# The work function and density of states near the Fermi level of films with (001) faces

The table below lists the work function and density of states near the Fermi level of 6 films with (001) faces. I calculated all values with rVV10 in VASP 6.6.1. All structures were first relaxed with PBE, and the calculations start from those.

| crystal | crystal structure | film | work function (eV) | DOS within 0.2 eV of the Fermi level (states/eV per atom) |
|---|---|---|---|---|
| ZrN(001) | rock salt | 13.8 Å | 2.6 | 0.31 |
| PdGe(001) | – | 10 Å, Ge at the surface | 4.7 | 0.53 |
| WGe2(001) | I4/mmm | 8.3 Å | 4.7 | 0.65 |
| FeSb2(001) | – | 8 Å, Fe at the surface | 4.5 | 0.96 |
| IrO2(001) | rutile | 4.8 Å | 5.1 | 1.09 |
| Pt(001) | fcc | 17.9 Å | 5.9 | 1.92 |

Crystals with a higher density of states near the Fermi level mostly turn out to have a larger work function as well. FeSb2(001) and PdGe(001) break the pattern. With 0.96 states/eV per atom, FeSb2(001) has the higher density of states near the Fermi level (against 0.53 states/eV per atom for PdGe(001)), while its work function of 4.5 eV is smaller than the 4.7 eV of PdGe(001).